Calculated mean nearest-neighbour distance and net spin moment per atom for 16 films that contain iron follow. Method: PBEsol, program: unnamed code.

```
crystal            crystal structure                     film  mean nearest-neighbour distance (Å)  net moment per atom (μB)
LaFeSi(100)                   P4/nmm                    4.0 Å                                2.379                       0.3
FeRu4(10-10)                       –  12 Å, Fe at the surface                                2.574                       0.5
Sr2Fe2Se2OF2(100)             I4/mmm                    6.0 Å                                2.282                       0.8
Fe2As(001)                    P4/nmm                   17.3 Å                                2.374                       1.1
MnFePdSi(110)                      –   8 Å, Fe at the surface                                2.427                       1.1
Fe2B(100)                     I4/mcm                    7.5 Å                                2.083                       1.3
Fe3Co4Ni6Pt2(100)                  –  11 Å, Pt at the surface                                2.430                       1.3
Mn3Fe3Sn2(0001)                    –   8 Å, Fe at the surface                                2.488                       1.4
FeCo4Ni4(001)                 I4/mmm                    3.5 Å                                2.360                       1.4
Fe2Ni3(10-11)                   R-3m                    6.4 Å                                2.381                       1.5
FeNi(10-10)                     R-3m                    5.0 Å                                2.414                       1.7
Fe5CoNi4(110)                   P2/m                    4.3 Å                                2.351                       1.8
FeCo6(11-20)                    R-3m                    6.1 Å                                2.363                       1.8
FeCo2(001)                      Cmcm                   10.2 Å                                2.411                       1.9
MnFe3Ni(100)                       –  12 Å, Mn at the surface                                2.392                       1.9
MnFe2Co(110)                    P4mm                    7.9 Å                                2.370                       2.1
```

FeRu4(10-10) has the largest mean nearest-neighbour distance, 2.574 Å. Fe2B(100) has the smallest, 2.083 Å. In this set, net spin moment per atom does not follow mean nearest-neighbour distance in any clear way. Compare LaFeSi(100) and FeCo6(11-20): mean nearest-neighbour distance nearly equal at 2.379 Å and 2.363 Å, net spin moment per atom well apart at 0.3 μB and 1.8 μB.